PBE calculations performed in VASP provide the elastic constant C44, bulk modulus and minimum direct gap of the 11 crystals that contain iodine collected here.

```
crystal          structure  C44 (GPa)  bulk modulus (GPa)  minimum direct gap (eV)
Ag3IBr2              P-3m1       9.22                  37                    0.791
CsBaI3    cubic perovskite       1.84                  11                    3.675
RbI              CsCl type       3.35                  11                    3.564
Cs3IBr2              P-6m2       5.10                   9                    3.708
LiPbI3    cubic perovskite       1.62                  15                    1.418
NaCaLaI6              P312       9.40                  16                    2.840
K6IBrO2             P4/mmm      10.93                  19                    0.940
InI              CsCl type       4.27                  17                    1.249
CsCaIBr2            P4/mmm       6.08                  18                    4.318
CsCdIBr2            P4/mmm       8.05                  22                    0.589
Li6IClO2            P4/mmm      40.78                  48                    4.314
```

A higher bulk modulus is, for most entries, accompanied by a higher elastic constant C44. One exception concerns LiPbI3 and Cs3IBr2. The bulk modulus is higher for LiPbI3 (15 GPa) than for Cs3IBr2 (9 GPa), whereas the elastic constant C44 is lower for LiPbI3 (1.62 GPa) than for Cs3IBr2 (5.10 GPa). No crystal in the table exceeds the bulk modulus of Li6IClO2 (48 GPa), and none falls below that of Cs3IBr2 (9 GPa). Not all of these crystals are necessarily makeable, and calculations of this kind do not decide the matter. Some exist only on paper.